## The formation energy and effective hole mass of crystals of four elements

Below are calculated values for 11 crystals of four elements. The table gives the formation energy and effective hole mass, computed with PBEsol in the unnamed code.

```
crystal	structure	formation energy (eV/atom)	hole mass (mₑ)
BaSrTi2O6	Fm-3m	-3.2337	1.133
LaAl2BiO6	P4_2/mcm	-2.7691	1.028
CaZr2PbS6	Pmm2	-1.3340	0.745
TaNbH2O6	R-3	-2.0314	0.740
YSc4InN6	Cm	-1.6080	0.644
Cs3LaLu2S6	C2/m	-1.8699	0.633
Sn4P4I3Br	Cm	-0.1113	0.594
YInCO	P6_3mc	-1.1674	0.505
Mg8TeSe4S3	R-3m	-1.2514	0.358
Al2Ga4As3P3	P1	-0.3992	0.189
Al3GaSb3P	R3m	-0.1774	0.165
```

The highest formation energy belongs to Sn4P4I3Br, at -0.1113 eV/atom. The lowest belongs to BaSrTi2O6, at -3.2337 eV/atom. Crystals with a higher formation energy mostly have a smaller effective hole mass. An exception to the trend: CaZr2PbS6 has a higher formation energy than Cs3LaLu2S6 (-1.3340 eV/atom against -1.8699 eV/atom), but a larger effective hole mass (0.745 mₑ against 0.633 mₑ). The 3 crystals that contain phosphorus have a mean formation energy of -0.2293 eV/atom. The others have a mean of -1.9081 eV/atom.